**Point defects in crystals that contain nickel: change in volume per atom and distance to the site's neighbours**

Let's start with the table. It has 6 point defects in crystals that contain nickel, and the change in volume per atom and distance to the site's neighbours for each come from calculations with SevenNet-l3i5 in SevenNet 0.13.0.

| crystal | crystal structure | defect | change in volume (%) | mean distance to neighbours (Å) |
|---|---|---|---|---|
| NiF2 | P4_2/mnm | Li-doped, cell of 24 atoms | −1.372 | 2.051 |
| MnNi3 | Cu3Au type | Co-doped, cell of 32 atoms | −0.364 | 2.503 |
| Ni2SiGe | P2_1/m | 12.5% Co | −0.352 | 2.525 |
| NiRuSiGe | P2_1 | 25% Au | 3.901 | 2.814 |
| AlNiCuMo | P4mm | 25% Ag | 3.756 | 2.774 |
| NiPdSi | P-62m | Fe-doped, cell of 27 atoms | 0.290 | 2.304 |

- Among these crystals, NiRuSiGe with 25% Au has the largest distance to the site's neighbours, 2.814 Å, while Li-doped NiF2 has the smallest, 2.051 Å.
- So change in volume per atom and distance to the site's neighbours tend to rise together, and a larger change in volume per atom generally means a larger distance to the site's neighbours.
- If you compare Fe-doped NiPdSi with Co-doped MnNi3, it goes against the trend. Fe-doped NiPdSi has the larger change in volume per atom (0.290 % against −0.364 %), and still its distance to the site's neighbours (2.304 Å) is smaller than that of Co-doped MnNi3 (2.503 Å).